Table of effective electron masses for crystals that contain silicon

Here we compare 7 crystals that contain silicon. We calculate their effective electron masses with PBE+D3(BJ), using CP2K 2026.2. The calculations start from crystal structures that PBEsol has already relaxed. The formula fixes the mean atomic mass, so no calculation enters it.

| crystal | structure | electron mass (mₑ) | mean atomic mass (u) |
|---|---|---|---|
| Zn4SiSnO8 | I-4 | 0.266 | 38 |
| Si2PbN4 | Pm | 0.384 | 46 |
| Si3Ge3N8 | C2 | 0.393 | 30 |
| SiC3 | Imm2 | 0.410 | 16 |
| CaLiSiHO4 | P2_1 | 0.500 | 18 |
| SiO2 | P6_222 | 0.527 | 20 |
| Cs2SiAsP | Ima2 | 0.542 | 80 |

The effective electron mass ranges from 0.266 mₑ for Zn4SiSnO8 to 0.542 mₑ for Cs2SiAsP. We see no clear link between the effective electron mass and the mean atomic mass here.